Bulk modulus, Young's modulus, density and volume per atom across crystals of space group C2 that contain nitrogen

This table lists the bulk modulus, Young's modulus, density and volume per atom of 13 crystals of space group C2 that contain nitrogen. We calculate all values with PBE in the unnamed plane-wave code.

```
crystal    bulk modulus (GPa)  Young's modulus (GPa)  density (g/cm³)  volume per atom (Å³)
ScAlN2                 214.83                  369.0             4.12                 10.06
Sc4AlGaN6              203.36                  316.2             4.65                 10.74
Ta3NbN4                330.22                  593.8            13.13                 10.93
TaNb3N4                318.83                  569.8             9.78                 10.95
Sc4AlInN6              195.46                  315.4             4.98                 11.28
YSc3Al2N6              162.96                  251.0             4.42                 11.32
YSc4AlN6               191.30                  328.3             4.52                 11.63
YSc4GaN6               185.10                  293.1             4.94                 11.84
Y2Sc3AlN6              161.44                  264.2             4.79                 12.25
ScInN2                 177.46                  259.3             6.35                 12.28
YSc4InN6               181.71                  304.7             5.26                 12.30
YScN2                  173.88                  310.9             5.11                 13.16
Ga3In2N5               149.13                  198.9             6.34                 13.33
```

In most cases, a crystal whose Young's modulus is higher also has a higher bulk modulus. YScN2 and YSc4GaN6 run against this tendency: YScN2 has the higher Young's modulus (310.9 GPa against 293.1 GPa), yet its bulk modulus is lower (173.88 GPa against 185.10 GPa).

As a rule, PBE slightly overestimates volumes, so the densities it gives are slightly too low. Calculations of this kind cannot tell whether every crystal here can be made. Some of them exist only on paper.